In this exercise we look at 8 films with (110) faces. Their surface energy and mean nearest-neighbour distance were calculated with PBE, using the unnamed code, and are listed in the table.

```
crystal	crystal structure	film	surface energy (J/m²)	mean nearest-neighbour distance (Å)
HfTiSi2(110)	P2_1/m	6.0 Å	2.042	2.50
Hf3TiC2N2(110)	P4mm	6.8 Å	1.463	2.18
Ti2CN(110)	P4/mmm	8.6 Å	1.366	2.08
LaSb2(110)	Cmce	6.7 Å	0.621	3.07
SrEuO2(110)	P4/mmm	5.1 Å	0.426	2.39
Sn(110)	fcc	3.4 Å	0.407	3.19
MgZnSe2(110)	P4/mmm	13.6 Å	0.234	2.64
RbKCl2(110)	P4/mmm	16.4 Å	0.105	3.23
```

At the top of the range of mean nearest-neighbour distance is RbKCl2(110) with 3.23 Å. At the bottom is Ti2CN(110) with 2.08 Å. On the whole, the surface energy is lower where the mean nearest-neighbour distance is larger. Against this tendency, HfTiSi2(110) has a larger mean nearest-neighbour distance than Ti2CN(110) (2.50 Å against 2.08 Å) and still a higher surface energy (2.042 J/m² against 1.366 J/m²).